# Worked example: band gaps for crystals of three elements

Below are 9 crystals of three elements. Their band gaps were computed at the LDA level with Quantum ESPRESSO. Before these calculations, all structures had been relaxed with PBEsol. The calculations do not produce the mean atomic mass. That value is fixed by the composition of each crystal.

| crystal | structure | mean atomic mass (u) | band gap (eV) |
|---|---|---|---|
| NiPtSi | Amm2 | 93.95 | 0.00 |
| TaCrH | Amm2 | 77.98 | 0.00 |
| NiPd5Si3 | Amm2 | 75.01 | 0.00 |
| Al3SbAs2 | P3m1 | 58.76 | 0.54 |
| ScAlN2 | P4/mmm | 24.99 | 0.58 |
| KLiS2 | P6_3/mmc | 27.54 | 0.61 |
| ScNbO4 | Cmmm | 33.64 | 2.11 |
| Rb3Sb2Cl9 | P321 | 58.50 | 2.21 |
| NaSbO3 | R-3 | 38.55 | 2.73 |

For Al3SbAs2 and Rb3Sb2Cl9, the mean atomic mass is almost the same, at 58.76 u and 58.50 u. The band gap is clearly different. It is 0.54 eV for Al3SbAs2 and 2.21 eV for Rb3Sb2Cl9. Compare any two crystals in the table. In most cases, the one with the higher mean atomic mass has the smaller band gap. Rb3Sb2Cl9 and ScAlN2 run against this tendency. Although Rb3Sb2Cl9 has the higher mean atomic mass (58.50 u, compared with 24.99 u for ScAlN2), its band gap of 2.21 eV is larger than the 0.58 eV of ScAlN2.